### Table of volume per atom and formation energy for crystals that contain hafnium

The table lists the volume per atom and formation energy of 10 crystals that contain hafnium, calculated with SevenNet-0 in SevenNet. Unlike the calculated columns, the mean atomic mass comes from the formula.

```
crystal	mean atomic mass (u)	volume per atom (Å³)	formation energy (eV/atom)
Ba2HfPbO6 (P4/mmm)	75.63	15.6	-2.57
ZrHfSn2O8 (P222)	52.93	11.7	-2.49
ZrHfGe2O8 (C2/m)	45.25	11.7	-2.37
HfTi6N7 (C2/m)	40.27	9.9	-1.79
Hf3Ti2N5 (R-3m)	70.12	10.9	-1.78
ZrHfNbN3 (P3m1)	67.44	11.7	-1.49
Hf3C2N (Immm)	95.58	12.3	-1.31
Hf5C5O2 (C2/m)	82.04	12.1	-1.31
HfVSe4 (Pc)	90.89	22.2	-0.85
Hf2Si (I4/mcm)	128.35	18.8	-0.74
```

A higher mean atomic mass mostly goes with a larger volume per atom, though not in every case. Exceptions exist. One is Hf3Ti2N5, whose mean atomic mass of 70.12 u is higher than the 52.93 u of ZrHfSn2O8, while its volume per atom of 10.9 Å³ is smaller than the 11.7 Å³ of ZrHfSn2O8. Of all entries, HfVSe4 has the largest volume per atom, at 22.2 Å³, and HfTi6N7 the smallest volume per atom, at 9.9 Å³.